Calculated density, band gap and volume per atom of crystals of space group Imm2

Below are 10 crystals of space group Imm2 with their density, band gap and volume per atom. The values come from rSCAN calculations run in VASP 6.6.1. Unlike the other columns, the mean atomic mass needs no calculation. The formula fixes it.

| crystal | density (g/cm³) | band gap (eV) | mean atomic mass (u) | volume per atom (Å³) |
|---|---|---|---|---|
| AlGa2As3 | 4.7 | 1.40 | 65 | 22.8 |
| ScAlInN3 | 5.8 | 2.35 | 38 | 10.8 |
| Al2GaAsP2 | 3.4 | 1.77 | 43 | 21.2 |
| AlGa2Sb3 | 5.0 | 0.82 | 89 | 29.1 |
| Al2GaSbP2 | 3.7 | 1.06 | 51 | 23.0 |
| AlGa2P3 | 3.5 | 1.91 | 43 | 20.3 |
| AlGa2N3 | 5.2 | 2.98 | 35 | 11.0 |
| GeSn | 5.5 | 0.00 | 96 | 29.0 |
| Hg5TeSeS3 | 7.6 | 0.00 | 131 | 28.6 |
| Hf3Ti2Nb2C7 | 9.4 | 0.00 | 64 | 11.4 |

Splitting the table helps here. The 7 crystals that contain aluminium have a mean band gap of 1.76 eV, the others one of 0.00 eV. There is a broad trend in the table. A larger band gap tends to go with a lower mean atomic mass, though not in every case. AlGa2Sb3 and Hf3Ti2Nb2C7 go against this. Although AlGa2Sb3 has the larger band gap of the two (0.82 eV and 0.00 eV), its mean atomic mass of 89 u is higher than the 64 u of Hf3Ti2Nb2C7.